For 15 crystals of two elements, density and volume per atom were computed with SevenNet-l3i5, using SevenNet, and are collected below. For reference, the mean atomic mass is read off the formula rather than calculated.

| crystal | structure | density (g/cm³) | volume per atom (Å³) | mean atomic mass (u) |
|---|---|---|---|---|
| Mn4N | Pm-3m | 7.401 | 10.49 | 46.8 |
| TiFe2 | P6_3/mmc | 7.032 | 12.56 | 53.2 |
| CoIr | WC type | 16.411 | 12.71 | 125.6 |
| V3Cr | Fm-3m | 6.598 | 12.89 | 51.2 |
| TiCo | P4/nmm | 6.506 | 13.63 | 53.4 |
| FePt3 | Pmmm | 17.939 | 14.84 | 160.3 |
| WP2 | C2/m | 9.165 | 14.84 | 81.9 |
| TaV2 | cubic Laves | 10.328 | 15.16 | 94.3 |
| Ta2Ni | I4/mcm | 14.787 | 15.74 | 140.2 |
| TiMo7 | Cmmm | 9.363 | 15.95 | 89.9 |
| LiAg3 | I4/mmm | 7.953 | 17.25 | 82.6 |
| Ta6Nb | C2/m | 15.259 | 18.32 | 168.4 |
| IrSn2 | fluorite | 10.697 | 22.23 | 143.2 |
| SbAs3 | R-3m | 5.714 | 25.18 | 86.6 |
| CaPb3 | Cu3Au type | 8.907 | 30.84 | 165.4 |

Crystals with a higher density tend to have a higher mean atomic mass as well, though not in every case. Compared with SbAs3, Mn4N has a higher density, 7.401 g/cm³ against 5.714 g/cm³, and nevertheless a lower mean atomic mass, 46.8 u against 86.6 u. SbAs3 is less dense than Mn4N even though its atoms are heavier. The reason is that they take up more room, 25.18 Å³ per atom against 10.49 Å³. A further pair goes against the trend as well. Compared with CaPb3, CoIr has the higher density, 16.411 g/cm³ against 8.907 g/cm³, but its mean atomic mass, at 125.6 u, is lower than the 165.4 u of CaPb3. Heavier atoms, lower density: for CaPb3 this comes from the larger volume per atom, 30.84 Å³ compared with 12.71 Å³ for CoIr. Among the 3 crystals that contain tantalum, the mean density comes to 13.458 g/cm³, while the others have a mean of 9.474 g/cm³. Looking down the density column, the values run from 5.714 g/cm³ for SbAs3 to 17.939 g/cm³ for FePt3.